# Computed formation energy and mean nearest-neighbour distance of selected crystals that contain nitrogen

For 11 crystals that contain nitrogen, the formation energy and mean nearest-neighbour distance were calculated with SevenNet-l3i5 using SevenNet, and the results are collected in the table below. Note the mean atomic mass column: it comes straight from the formula rather than from the calculations.

```
crystal,structure,mean atomic mass (u),formation energy (eV/atom),mean nearest-neighbour distance (Å)
ScZr4AlN2,P-6m2,58.11,-1.028,2.483
AlIn5As4N2,Pmm2,77.40,-0.092,2.304
Zr2N,rutile,65.48,-1.247,2.279
SrTiN2,P-6m2,40.88,-0.430,2.270
TaNb2N3,P-3m1,68.13,-0.902,2.206
TiTaN2,P4/mmm,64.21,-1.366,2.164
BaTeCNCl,P2_1/m,65.28,-0.963,2.091
Y2AlGaN4,P3m1,41.32,-1.027,2.014
AlIn2N3,R3,49.77,-0.381,2.012
Ti3SiCN3,P4mm,28.21,-1.147,1.981
Ca3BN3,P4/mmm,24.72,-1.116,1.911
```

The formation energy ranges from −1.366 eV/atom for TiTaN2 to −0.092 eV/atom for AlIn5As4N2. In this table there is no clear relation between the mean atomic mass and the formation energy. The 4 crystals that contain aluminium have a mean formation energy of −0.632 eV/atom, compared with −1.024 eV/atom for the others. A similar mean atomic mass does not imply a similar formation energy. For SrTiN2 and Y2AlGaN4 the mean atomic masses are 40.88 u and 41.32 u, whereas the formation energies are −0.430 eV/atom and −1.027 eV/atom.